**Worked example: band gaps of crystals that contain aluminium**

The values in the table are not measured but calculated: band gaps for 14 crystals that contain aluminium, obtained with PBE in CP2K 2026.2. The atomic positions and cell shapes come from an earlier relaxation with PBEsol. No calculation is needed for the mean atomic mass, which is determined by the formula alone.

```
crystal      structure  band gap (eV)  mean atomic mass (u)
Y2AlGaO6            Cm            3.9                  37.1
MgZrAl2O6         Imm2            3.6                  26.5
GaAl3N4         Pmn2_1            3.4                  25.8
ScAlCu2O4         P312            2.2                  32.9
ZrAl2PbO6       P4/mmm            1.8                  44.8
Al2BAs3          I-4m2            0.8                  48.3
V3Al3N8             Pm            0.5                  24.7
AlIn2B2P5          R3m            0.2                  43.3
VAl3            I4/mmm            0.0                  33.0
Zr4Al2CN         P-3m1            0.0                  55.6
LaAl2      cubic Laves            0.0                  64.3
Al3InPd2          Fmm2            0.0                  68.1
AlAg3           I4/mmm            0.0                  87.6
Al3CoPtIr         P4mm            0.0                  87.9
```

Crystals with a larger band gap mostly have a lower mean atomic mass. Check Y2AlGaO6 and V3Al3N8 for yourself. Y2AlGaO6 has the larger band gap (3.9 eV, against 0.5 eV for V3Al3N8), yet its mean atomic mass (37.1 u) is higher than that of V3Al3N8 (24.7 u).

Likewise, Al2BAs3 and VAl3 do not follow the tendency. For Al2BAs3 we find a band gap of 0.8 eV and a mean atomic mass of 48.3 u, for VAl3 a band gap of 0.0 eV and a mean atomic mass of 33.0 u. So Al2BAs3 has the larger band gap, while its mean atomic mass is higher. A mean band gap of 2.9 eV is found for the 4 crystals that contain oxygen, and one of 0.5 eV for the rest.